Calculated band gap and mean nearest-neighbour distance of sheets that contain indium

We calculate the band gap and mean nearest-neighbour distance of 9 sheets that contain indium with rev-vdW-DF2, using CP2K, and collect the results in the table below.

```json
[
  {"crystal": "In2TeSe", "form": "2 layers", "band gap (eV)": 0.7, "mean nearest-neighbour distance (Å)": 2.7823},
  {"crystal": "In2BiSbTe3Se3", "form": "single layer", "band gap (eV)": 0.7, "mean nearest-neighbour distance (Å)": 2.8102},
  {"crystal": "GaInSe2", "form": "single layer", "band gap (eV)": 1.5, "mean nearest-neighbour distance (Å)": 2.5356},
  {"crystal": "InBrO", "form": "2 layers", "band gap (eV)": 2.0, "mean nearest-neighbour distance (Å)": 2.3461},
  {"crystal": "InGeSbSe4", "form": "single layer", "band gap (eV)": 0.6, "mean nearest-neighbour distance (Å)": 2.7428},
  {"crystal": "GaInTeSe", "form": "single layer", "band gap (eV)": 0.4, "mean nearest-neighbour distance (Å)": 2.6625},
  {"crystal": "InSe", "form": "turned 180°, Se over In", "band gap (eV)": 0.9, "mean nearest-neighbour distance (Å)": 2.6865},
  {"crystal": "InGeBiTe4", "form": "single layer", "band gap (eV)": 0.0, "mean nearest-neighbour distance (Å)": 2.9910},
  {"crystal": "GaIn3Se4", "form": "single layer", "band gap (eV)": 1.4, "mean nearest-neighbour distance (Å)": 2.6115}
]
```

The mean nearest-neighbour distance ranges from 2.3461 Å for InBrO to 2.9910 Å for InGeBiTe4. In most cases, a larger mean nearest-neighbour distance goes together with a smaller band gap. One departure is seen for In2TeSe, whose mean nearest-neighbour distance of 2.7823 Å is larger than the 2.6625 Å of GaInTeSe, while its band gap of 0.7 eV is larger than the 0.4 eV of GaInTeSe.